# Crystals that contain cadmium: formation energy, density and mean nearest-neighbour distance

This table collects calculated formation energy, density and mean nearest-neighbour distance for 14 crystals that contain cadmium, obtained with MACE-MPA-0 as implemented in MACE. No calculation is needed for the mean atomic mass, which is determined by the formula.

| crystal | structure | formation energy (eV/atom) | density (g/cm³) | mean nearest-neighbour distance (Å) | mean atomic mass (u) |
|---|---|---|---|---|---|
| Cd2Co3Ni3C2 | Pmmm | 0.10 | 8.77 | 2.073 | 60.2 |
| MnCdTe2 | P-3m1 | -0.22 | 6.47 | 2.962 | 105.6 |
| Ti3Cd2Ni3Si | Amm2 | -0.31 | 7.08 | 2.475 | 63.6 |
| CdHg2Se2S | Imm2 | -0.34 | 6.62 | 2.635 | 117.3 |
| Cd2Pb2Te2SeS | P1 | -0.44 | 6.86 | 2.824 | 125.7 |
| CdSnSeS | R3m | -0.45 | 5.81 | 2.842 | 85.5 |
| CdO | wurtzite | -1.14 | 6.26 | 2.224 | 64.2 |
| MgZn4CdO6 | C2 | -1.69 | 5.25 | 2.015 | 41.2 |
| Lu2CdS4 | spinel | -1.69 | 5.68 | 2.614 | 84.4 |
| CaZnCd2O4 | Cm | -1.69 | 5.13 | 2.098 | 49.3 |
| Mg2ZnCdO4 | I4/mmm | -1.97 | 5.51 | 2.167 | 36.3 |
| Li2CdSiO4 | Pmn2_1 | -2.32 | 3.90 | 1.811 | 27.3 |
| CdTiO3 | Pna2_1 | -2.38 | 6.02 | 1.966 | 41.7 |
| MgCdSi4Sn2O12 | C2 | -2.44 | 4.43 | 1.760 | 33.9 |

Of all entries, Cd2Co3Ni3C2 has the highest density (8.77 g/cm³) and Li2CdSiO4 the lowest (3.90 g/cm³). In general, a higher formation energy goes with a higher density in this table, though not in every case. This does not hold for MgZn4CdO6 and CdTiO3. The formation energy of MgZn4CdO6 is higher (-1.69 eV/atom against -2.38 eV/atom), while its density is lower (5.25 g/cm³ against 6.02 g/cm³). Split by whether they contain oxygen, the crystals give mean values of density of 5.21 g/cm³ for the 7 that do and 6.76 g/cm³ for those that do not.